We calculated the defect formation energy and gap between filled and empty levels of 14 point defects in crystals that contain tin with PBE, using GPAW, and collected the results in this table.

```
crystal,crystal structure,defect,defect formation energy (eV),gap between filled and empty levels (eV)
Mg4SiSnO8,F-43m,"Sn-on-Mg antisite, cell of 28 atoms",5.2,0.56
GeSnO4,Pmn2_1,"O vacancy (next to 2 Ge and 1 Sn), cell of 23 atoms",4.1,0.72
SnO,–,"O vacancy, sheet, cell of 35 atoms",3.9,1.38
SiGeSn2O8,Cmm2,"O vacancy (site 3 of 4), cell of 23 atoms",3.9,2.00
CdSnO3,C2/m,"O vacancy (next to 1 Cd and 2 Sn), cell of 29 atoms",3.3,1.07
Si5Ge6Sn,Pm,"Ge vacancy (site 1 of 6), cell of 23 atoms",2.9,0.00
Si2Ge3Sn,Imm2,"Ge vacancy (next to 2 Ge and 2 Si), cell of 29 atoms",2.7,0.00
Cs2SnCl6,Fm-3m,"Cl vacancy, cell of 35 atoms",2.1,0.26
SiGe6Sn5,P31m,"Ge vacancy (site 3 of 3), cell of 35 atoms",1.9,0.03
Si4SnC5,P3m1,"H interstitial, cell of 41 atoms",1.9,0.00
Si7Sn,Pm,"Si vacancy (site 6 of 14), cell of 31 atoms",1.9,0.00
Si4Ge3Sn,Pm,"Ge vacancy (site 1 of 3), +0.75% biaxial strain in the (100) plane, cell of 31 atoms",1.6,0.00
Ge7Sn,I-42m,"Sn-on-Ge antisite (site 2 of 3), cell of 32 atoms",0.2,0.00
SiGeSn,P3m1,"Si-on-Sn antisite (next to 1 Ge and 3 Si), cell of 36 atoms",0.0,0.00
```

The highest defect formation energy in the table belongs to the Sn-on-Mg antisite in Mg4SiSnO8, at 5.2 eV, and the lowest defect formation energy belongs to the Si-on-Sn antisite in SiGeSn, at 0.0 eV. In most cases, the crystals with a higher defect formation energy also show a larger gap between filled and empty levels. Not every pair fits. The defect formation energy of the Ge vacancy in Si5Ge6Sn is higher than that of the Ge vacancy in SiGe6Sn5 (2.9 eV against 1.9 eV), and still the gap between filled and empty levels of the Ge vacancy in Si5Ge6Sn is smaller (0.00 eV against 0.03 eV). All defects here are neutral. Their energies refer to atoms exchanged with the pure elements.